**The formation energy and band gap of crystals that contain oxygen**

My calculations with PBE in SIESTA 5.4.2 gave the formation energy and band gap of the 7 crystals that contain oxygen shown in the table. The mean atomic mass follows from the formula of each crystal and was not obtained from the calculations.

<table>
<tr><th>crystal</th><th>structure</th><th>formation energy (eV/atom)</th><th>mean atomic mass (u)</th><th>band gap (eV)</th></tr>
<tr><td>InCd2PO2</td><td>I4/mmm</td><td>−0.533</td><td>67</td><td>0.00</td></tr>
<tr><td>GeSnO4</td><td>P2_12_12</td><td>−1.504</td><td>43</td><td>0.83</td></tr>
<tr><td>Al2InCuO4</td><td>P-6m2</td><td>−2.097</td><td>37</td><td>0.00</td></tr>
<tr><td>TiGeO4</td><td>P-4m2</td><td>−2.160</td><td>31</td><td>1.84</td></tr>
<tr><td>Ca2SnO4</td><td>Pbam</td><td>−2.539</td><td>38</td><td>2.50</td></tr>
<tr><td>Hf3SnO8</td><td>Amm2</td><td>−3.072</td><td>65</td><td>2.74</td></tr>
<tr><td>LaYSc2O6</td><td>R32</td><td>−3.573</td><td>41</td><td>3.95</td></tr>
</table>

Crystals with a higher formation energy mostly have a smaller band gap, though this is a tendency and not a strict rule. For GeSnO4 and Al2InCuO4, the relation is reversed. The formation energy of GeSnO4 is higher (−1.504 eV/atom against −2.097 eV/atom), but its band gap is larger (0.83 eV against 0.00 eV).